Outward shift of the neighbours and defect formation energy of selenium vacancies in crystals that contain selenium

The table lists the outward shift of the neighbours and defect formation energy of 11 selenium vacancies in crystals that contain selenium, as calculated with PET-OMAD-S+D3(BJ) in UPET 0.3.1.

```json
[
  {"crystal": "CdSe", "crystal structure": "zinc blende", "defect": "Se vacancy, cell of 31 atoms", "mean outward shift of neighbours (Å)": -0.53, "defect formation energy (eV)": 2.67},
  {"crystal": "In4Se3S", "crystal structure": "P3m1", "defect": "Se vacancy (site 2 of 3), cell of 31 atoms", "mean outward shift of neighbours (Å)": -0.33, "defect formation energy (eV)": 2.26},
  {"crystal": "Mg4TeSe3", "crystal structure": "R3m", "defect": "Se vacancy (site 2 of 3), −3% biaxial strain in the (0001) plane, cell of 31 atoms", "mean outward shift of neighbours (Å)": -0.22, "defect formation energy (eV)": 4.01},
  {"crystal": "W2SeS3", "crystal structure": "P3m1", "defect": "Se vacancy, cell of 23 atoms", "mean outward shift of neighbours (Å)": -0.03, "defect formation energy (eV)": 3.07},
  {"crystal": "W2Mo2TeSe7", "crystal structure": "P3m1", "defect": "Se vacancy (site 5 of 7), cell of 35 atoms", "mean outward shift of neighbours (Å)": -0.03, "defect formation energy (eV)": 3.50},
  {"crystal": "W2Mo2Se5S3", "crystal structure": "Pm", "defect": "Se vacancy (site 2 of 5), cell of 23 atoms", "mean outward shift of neighbours (Å)": -0.03, "defect formation energy (eV)": 3.13},
  {"crystal": "GaCuSe2", "crystal structure": "I-42d", "defect": "Se vacancy, cell of 31 atoms", "mean outward shift of neighbours (Å)": -0.02, "defect formation energy (eV)": 2.63},
  {"crystal": "WMo3Se4S4", "crystal structure": "P3m1", "defect": "Se vacancy (site 1 of 4), cell of 35 atoms", "mean outward shift of neighbours (Å)": -0.02, "defect formation energy (eV)": 3.08},
  {"crystal": "W4Se7S", "crystal structure": "P3m1", "defect": "Se vacancy (site 2 of 7), cell of 35 atoms", "mean outward shift of neighbours (Å)": -0.01, "defect formation energy (eV)": 3.30},
  {"crystal": "ZrSe2", "crystal structure": "Pca2_1", "defect": "Se vacancy (3-fold site), cell of 23 atoms", "mean outward shift of neighbours (Å)": 0.21, "defect formation energy (eV)": 3.03},
  {"crystal": "Cu3PSe4", "crystal structure": "Pmn2_1", "defect": "Se vacancy (site 3 of 3), cell of 31 atoms", "mean outward shift of neighbours (Å)": 0.30, "defect formation energy (eV)": 2.05}
]
```

For these crystals, the outward shift of the neighbours shows no clear dependence on the defect formation energy. For the Se vacancy in CdSe and the Se vacancy in GaCuSe2, the defect formation energy is almost the same (2.67 eV, 2.63 eV), whereas the outward shift of the neighbours is clearly different (-0.53 Å, -0.02 Å). The energies listed are for neutral defects. Atoms are taken as exchanged with the pure elements.